Crystals with the Heusler structure that contain copper and their calculated mean nearest-neighbour distance, heat capacity at 300 K and Poisson's ratio

We list below the mean nearest-neighbour distance, heat capacity at 300 K and Poisson's ratio of 9 crystals with the Heusler structure that contain copper. None of these numbers is measured: all come from PBEsol calculations run in VASP.

| crystal | mean nearest-neighbour distance (Å) | isobaric heat capacity at 300 K (J/(K·mol of atoms)) | Poisson's ratio |
|---|---|---|---|
| LiCu2Ge | 2.516 | 23.6 | 0.308 |
| TiAlCu2 | 2.581 | 23.6 | 0.311 |
| TiZnCu2 | 2.559 | 24.2 | 0.326 |
| TiInCu2 | 2.670 | 24.6 | 0.330 |
| YScCu2 | 2.878 | 25.1 | 0.330 |
| TiGaCu2 | 2.572 | 24.3 | 0.349 |
| ZrZnCu2 | 2.654 | 24.5 | 0.350 |
| HfZnCu2 | 2.635 | 24.7 | 0.354 |
| NbAlCu2 | 2.616 | 24.2 | 0.383 |

On the whole, the mean nearest-neighbour distance is larger where the heat capacity at 300 K is higher, although this is a tendency and not a strict rule. One exception: TiZnCu2 has a higher heat capacity at 300 K than TiAlCu2 (24.2 J/(K·mol of atoms) against 23.6 J/(K·mol of atoms)), while its mean nearest-neighbour distance is smaller (2.559 Å against 2.581 Å).